For 6 crystals of space group P6_3mc, the maximum zone-centre phonon frequency without LO shift, minimum optical phonon frequency, lattice parameter a and band gap given below were calculated with PBE+D3 using CP2K.

| crystal | max. phonon at Γ, no LO shift (cm⁻¹) | min. optical phonon at Γ (cm⁻¹) | a (Å) | band gap (eV) |
|---|---|---|---|---|
| SiPbC2 | 877.90 | 56.75 | 3.424 | 0.95 |
| SiSnC2 | 877.72 | 85.20 | 3.344 | 1.81 |
| GaInS2 | 318.21 | -57.95 | 3.747 | 0.81 |
| SnSeS | 312.86 | 23.15 | 3.801 | 0.60 |
| GaInSe2 | 277.96 | -61.26 | 3.933 | 0.24 |
| HgTe | 136.16 | 13.37 | 4.653 | 0.00 |

Ranked by lattice parameter a and by band gap, the crystals stand in exactly opposite sequences. HgTe has the smallest band gap (0.00 eV), and SiSnC2 the largest (1.81 eV). Any negative entry in the phonon frequency table stands for an imaginary frequency and marks the structure as not stable in this form.